So we have 17 point defects in crystals that contain oxygen. For each, the table shows the maximum atomic spin moment and gap between filled and empty levels, calculated with r2SCAN. The code was VASP 6.6.1.

| crystal | crystal structure | defect | max. spin moment of an atom (μB) | gap between filled and empty levels (eV) |
|---|---|---|---|---|
| Na4SeSO8 | F222 | Na vacancy (site 2 of 2), cell of 27 atoms | 0.170 | 0.000 |
| Ta2O5 | Pmmn | 25% Zr | 0.236 | 0.000 |
| TiO2 | Pbcn | 12.5% Ga | 0.217 | 0.000 |
| Mg4CdO5 | I-4m2 | 20% N | 0.700 | 0.000 |
| ZnO | wurtzite | Cu-doped, cell of 36 atoms | 0.617 | 0.000 |
| LaGaO3 | R-3c | Cd-doped, cell of 30 atoms | 0.116 | 0.000 |
| CrClO | – | 25% N, sheet | 2.794 | 0.000 |
| GeNi2O4 | spinel | Br-doped, cell of 28 atoms | 1.657 | 0.000 |
| Li2CuWMoO8 | P1 | Li vacancy (site 1 of 2), cell of 25 atoms | 0.700 | 0.018 |
| La2Sn2O7 | Fd-3m | O vacancy (next to 4 La), cell of 43 atoms | 0.000 | 0.037 |
| LaAlO3 | R-3c | 25% Pb | 0.279 | 0.098 |
| MgZn3O4 | P3m1 | Cu-doped, cell of 32 atoms | 0.683 | 0.417 |
| YScSi2O7 | C2 | Al-doped, cell of 33 atoms | 0.548 | 0.534 |
| Li3ClO | Pm-3m | Cl vacancy, cell of 39 atoms | 0.016 | 0.665 |
| NaIO4 | I4_1/a | F-doped, cell of 24 atoms | 0.216 | 0.759 |
| ScAlO3 | Pnma | 4.17% As | 0.336 | 0.913 |
| YAlO3 | R32 | 25% Ti | 0.806 | 1.001 |

For the maximum atomic spin moment, the two ends are CrClO with 25% N at 2.794 μB and the O vacancy in La2Sn2O7 at 0.000 μB. What about the gap between filled and empty levels and the maximum atomic spin moment? In this table I don't see a clear link between them.